# Crystals of space group P4/mmm compared by maximum atomic spin moment, mean nearest-neighbour distance and density

VASP 6.6.1 calculations at the PBEsol level gave the maximum atomic spin moment, mean nearest-neighbour distance and density of 12 crystals of space group P4/mmm shown in the table.

| crystal | max. spin moment of an atom (μB) | mean nearest-neighbour distance (Å) | density (g/cm³) |
|---|---|---|---|
| MnZnTe2 | 3.93 | 2.8178 | 6.90 |
| Ba2MnZnO4 | 3.30 | 2.1064 | 5.77 |
| Mg3Mn2Ni | 3.18 | 2.7030 | 4.38 |
| Fe9NiPd2 | 2.80 | 2.4850 | 8.96 |
| Sr2HfMnO6 | 2.67 | 2.0868 | 6.76 |
| RbCoF3 | 2.64 | 2.2025 | 4.94 |
| Fe2PtRu | 2.51 | 2.5878 | 13.28 |
| Ti2CrAl12Mo | 1.77 | 2.6775 | 3.94 |
| Mn2ReSnC | 1.38 | 2.1280 | 11.43 |
| Ti4CoNiRh2 | 0.89 | 2.6095 | 7.78 |
| Na5NiSO2 | 0.78 | 2.1871 | 2.38 |
| AgIr | 0.33 | 2.6721 | 16.27 |

The largest mean nearest-neighbour distance in the table is that of MnZnTe2, 2.8178 Å, and the smallest is that of Sr2HfMnO6, 2.0868 Å. Comparing the mean nearest-neighbour distance with the maximum atomic spin moment for these crystals gives no clear relation. Although Ba2MnZnO4 and Mn2ReSnC are close in mean nearest-neighbour distance, at 2.1064 Å and 2.1280 Å, their maximum atomic spin moment values of 3.30 μB and 1.38 μB are clearly different.